Computed effective hole mass and formation energy: crystals that contain silicon

For this exercise we took 8 crystals that contain silicon and calculated their effective hole mass and formation energy with LDA, using SIESTA. The results are in the table. We did not calculate the mean atomic mass. It came straight from the formula of each crystal.

| crystal | hole mass (mₑ) | mean atomic mass (u) | formation energy (eV/atom) |
|---|---|---|---|
| SiGeSn2O8 (I-4m2) | 2.5 | 38.84 | -2.06 |
| SiSe2 (Fdd2) | 1.8 | 62.01 | -0.37 |
| Hf2SiGeO8 (C2/m) | 1.6 | 48.81 | -3.15 |
| SiPN3 (Amm2) | 0.7 | 20.22 | -1.12 |
| SiC (P3m1) | 0.6 | 20.05 | 0.46 |
| HfSi2C3 (P6_3mc) | 0.4 | 45.12 | -0.09 |
| MgSiAs2 (Pna2_1) | 0.3 | 50.56 | -0.30 |
| Si9Ge5 (R3m) | 0.2 | 43.99 | 0.01 |

The formation energy was highest for SiC at 0.46 eV/atom and lowest for Hf2SiGeO8 at -3.15 eV/atom. When we sorted the crystals by formation energy, the effective hole mass mostly went the other way: where the formation energy was higher, the effective hole mass was usually smaller.

The trend did not hold for every pair. SiC had the higher formation energy (0.46 eV/atom against -0.30 eV/atom), yet its effective hole mass (0.6 mₑ) was larger than that of MgSiAs2 (0.3 mₑ). The 3 crystals that contain germanium had a mean formation energy of -1.73 eV/atom. For the other crystals the mean was -0.28 eV/atom.